Using rev-vdW-DF2 in Quantum ESPRESSO 7.5, we computed the density, effective electron mass and effective hole mass of 11 crystals of space group C2/m. The table summarizes what came out.

```
crystal      density (g/cm³)  electron mass (mₑ)  hole mass (mₑ)
GeSnBi4Te8             7.305                0.12             0.1
PtSn3Se8               6.497                0.34             0.3
In2TeSe                6.124                0.13             0.2
Hf2SnS6                5.433                0.59             0.6
GaTe                   5.391                0.12             0.2
PtSn2S6                5.356                0.44             0.5
ZrSeS                  4.673                0.55             0.4
Cd3Bi2S2Cl8            4.626                0.76             1.7
Zn3Bi2S2Cl8            4.443                0.71             1.5
ZrSn2S6                4.160                0.73             0.5
CdSnCl4                3.778                0.65             1.7
```

The highest density in the table belongs to GeSnBi4Te8, and the lowest density belongs to CdSnCl4. In most rows, a larger effective electron mass is paired with a lower density. Treat this as a tendency, not a rule.

A counterexample: Cd3Bi2S2Cl8 (effective electron mass 0.76 mₑ, density 4.626 g/cm³) and CdSnCl4 (effective electron mass 0.65 mₑ, density 3.778 g/cm³). The effective electron mass of Cd3Bi2S2Cl8 is larger, yet its density is higher. PtSn3Se8 and GaTe are a further exception. The effective electron mass is larger for PtSn3Se8 (0.34 mₑ) than for GaTe (0.12 mₑ), but the density does not follow, since 6.497 g/cm³ for PtSn3Se8 is higher than 5.391 g/cm³ for GaTe. Splitting the table by whether the crystals contain tellurium gives a mean density of 6.273 g/cm³ for those 3 crystals and 4.871 g/cm³ for the rest.